Results for crystals that contain caesium: volume per atom and formation energy

For 14 crystals that contain caesium I computed the volume per atom and formation energy with PBE in VASP 6.6.1. The table gives the results. The mean atomic mass requires no calculation beyond the formula itself.

\begin{tabular}{lrrr}
\hline
crystal & mean atomic mass (u) & volume per atom (Å³) & formation energy (eV/atom) \\
\hline
CsBiTeSe (Pmm2) & 137 & 51.666 & -0.51 \\
Cs2ScAuI6 (P4/mmm) & 127 & 44.241 & -1.20 \\
CsGeI2Br (Fmmm) & 108 & 40.801 & -0.98 \\
CsRb3I2Br2 (I4/mmm) & 100 & 50.567 & -1.71 \\
Cs2Pd3Se4 (Fmmm) & 100 & 31.059 & -0.76 \\
Cs5KZnSe4 (Cc) & 99 & 40.989 & -1.05 \\
Cs3Br2F (P-6m2) & 96 & 42.446 & -2.05 \\
Cs2Zn3SeN2 (P6/mmm) & 71 & 31.055 & -0.16 \\
Cs3RbF4 (Cmmm) & 70 & 27.389 & -2.65 \\
Cs4NbBiCl12 (R-3m) & 70 & 36.829 & -1.62 \\
Cs2Ca2Br3Cl3 (P-3m1) & 69 & 37.651 & -2.17 \\
CsRbZrCl6 (F-43m) & 58 & 33.114 & -2.03 \\
CsCaCl3 (cubic perovskite) & 56 & 32.647 & -2.31 \\
CsB2C6 (Amm2) & 25 & 15.776 & -0.09 \\
\hline
\end{tabular}

Broadly, the volume per atom rises with the mean atomic mass across the table, though not in every case. This does not hold for Cs2Pd3Se4 and Cs2Ca2Br3Cl3. With 100 u against 69 u, Cs2Pd3Se4 has the higher mean atomic mass, yet its volume per atom is smaller: 31.059 Å³ against 37.651 Å³.